Table of band gap, lattice parameter a and formation energy for crystals of space group Imma that contain oxygen

In this experiment 8 crystals of space group Imma that contain oxygen were calculated with LDA in VASP 6.6.1, and their band gap, lattice parameter a and formation energy are set out below. Only the mean atomic mass is not a computed value. It is given by the formula of each crystal.

```
crystal    band gap (eV)  a (Å)  formation energy (eV/atom)  mean atomic mass (u)
RbVFeO6             0.00   6.70                       -1.87                  32.0
RbVNiO6             0.00   6.56                       -1.56                  32.3
MgCdPbO4            0.00   6.25                       -1.73                  58.3
MgSn2O4             0.74   6.21                       -2.09                  46.5
MgZnO2              1.99   5.94                       -2.38                  30.4
MgGe2O4             1.08   5.62                       -2.14                  33.4
NaAlH2CO5           5.12   5.53                       -2.17                  14.4
MgSi2O4             1.26   5.27                       -2.63                  20.6
```

The lattice parameter a ranges from 5.27 Å for MgSi2O4 to 6.70 Å for RbVFeO6. On the whole, the lattice parameter a is larger where the formation energy is higher.

An exception is RbVNiO6: its formation energy is higher than that of RbVFeO6 (-1.56 eV/atom against -1.87 eV/atom), yet its lattice parameter a is smaller (6.56 Å against 6.70 Å). Each step down the group gives a higher value of lattice parameter a: MgSi2O4 5.27 Å, MgGe2O4 5.62 Å, MgSn2O4 6.21 Å.